### Lattice parameters a, computed for crystals of space group R-3m that contain antimony

Calculations with LDA in VASP gave the lattice parameters a of 16 crystals of space group R-3m that contain antimony shown in the table. The mean atomic mass is not a calculated result. It follows from the chemical formula.

<table>
<tr><th>crystal</th><th>a (Å)</th><th>mean atomic mass (u)</th></tr>
<tr><td>NaSbF4</td><td>3.9435</td><td>36.79</td></tr>
<tr><td>Al2SbP</td><td>3.6574</td><td>51.67</td></tr>
<tr><td>Mn2Co4SiSb</td><td>3.9974</td><td>61.93</td></tr>
<tr><td>Mn2Co4GeSb</td><td>4.0487</td><td>67.50</td></tr>
<tr><td>Ga2SbP</td><td>3.6525</td><td>73.05</td></tr>
<tr><td>Mn2Co4SnSb</td><td>4.1402</td><td>73.26</td></tr>
<tr><td>GaAlSb2</td><td>3.9830</td><td>85.06</td></tr>
<tr><td>MgZrSb2</td><td>4.0129</td><td>89.76</td></tr>
<tr><td>In2SbP</td><td>3.9163</td><td>95.59</td></tr>
<tr><td>GaSb</td><td>4.2888</td><td>95.74</td></tr>
<tr><td>Sb2Se3</td><td>4.0009</td><td>96.09</td></tr>
<tr><td>Sb2TeSe2</td><td>4.0905</td><td>105.81</td></tr>
<tr><td>MgHfSb2</td><td>4.0007</td><td>111.58</td></tr>
<tr><td>Sb</td><td>4.3063</td><td>121.76</td></tr>
<tr><td>SnSb2Te4</td><td>4.3020</td><td>124.66</td></tr>
<tr><td>Sb2Te3</td><td>4.2587</td><td>125.26</td></tr>
</table>

Lattice parameter a and mean atomic mass tend to rise together across the table. Mn2Co4GeSb and In2SbP do not follow this tendency. The lattice parameter a of Mn2Co4GeSb is larger (4.0487 Å vs. 3.9163 Å), yet its mean atomic mass is lower than that of In2SbP (67.50 u vs. 95.59 u). Mn2Co4SiSb and MgHfSb2 have nearly the same lattice parameter a (3.9974 Å and 4.0007 Å) but clearly different mean atomic mass (61.93 u and 111.58 u).

These calculations do not show whether all of these crystals can be made. Some exist only on paper.